**Crystals of space group P3m1 that contain selenium: band gaps**

Listed below are 13 crystals of space group P3m1 that contain selenium together with their band gaps. The values come from PBE calculations performed in FLEUR MaX-R8.1. All calculations start from structures relaxed with PBEsol. The mean atomic mass column follows from the formula of each crystal and is included for reference.

| crystal | band gap (eV) | mean atomic mass (u) |
|---|---|---|
| Pb2TeSe | 0.89 | 155.2 |
| MgCd5Te3Se3 | 0.45 | 100.5 |
| MgHgSe2 | 0.33 | 95.7 |
| MgCdHgSe3 | 0.31 | 95.7 |
| CdHg2PbSe4 | 0.29 | 129.6 |
| MnZnSe2 | 0.29 | 69.6 |
| Cd2TeSe | 0.26 | 107.8 |
| Zn2CdTe2Se | 0.24 | 96.2 |
| PtTeSe | 0.00 | 133.9 |
| Hg2TeSe | 0.00 | 151.9 |
| CdHgTeSe | 0.00 | 129.9 |
| CrFeTeSe | 0.00 | 78.6 |
| ZnHgTeSe | 0.00 | 118.1 |

The mean atomic masses and band gaps listed here do not follow each other in any evident way. The band gaps obtained with PBE are, as a rule, smaller than measured band gaps.